Here we compare 6 point defects in crystals that contain calcium by their change in volume per atom, substitution energy and distance to the site's neighbours. Every value comes from a PBE calculation in the unnamed plane-wave code.

```
crystal    crystal structure                                                               defect  change in volume (%)  substitution energy (eV)  mean distance to neighbours (Å)
CaZn2Sb2               P-3m1                                           Cu-doped, cell of 30 atoms                −1.126                       0.4                             2.69
Ca3TiBi2C              P-6m2                                           Ge-doped, cell of 28 atoms                −1.491                       0.4                             3.46
SrCaTi2O6              I-42m                                           Na-doped, cell of 40 atoms                −0.463                       4.5                             2.78
CsCaCl3                 Cmmm  Lu-doped, −1.5% biaxial strain in the (110) plane, cell of 30 atoms                −0.513                       2.6                             2.63
CaSiGe                   R3m                                           Zn-doped, cell of 36 atoms                 0.890                       0.5                             2.52
Ca2In2O5                Ima2                                           Sn-doped, cell of 36 atoms                 0.641                       0.7                             2.06
```

Where the change in volume per atom is larger, the distance to the site's neighbours tends to be smaller. With a change in volume per atom of −0.463 %, Na-doped SrCaTi2O6 outranks Cu-doped CaZn2Sb2 at −1.126 %. Its distance to the site's neighbours, however, comes out larger: 2.78 Å for Na-doped SrCaTi2O6 against 2.69 Å for Cu-doped CaZn2Sb2.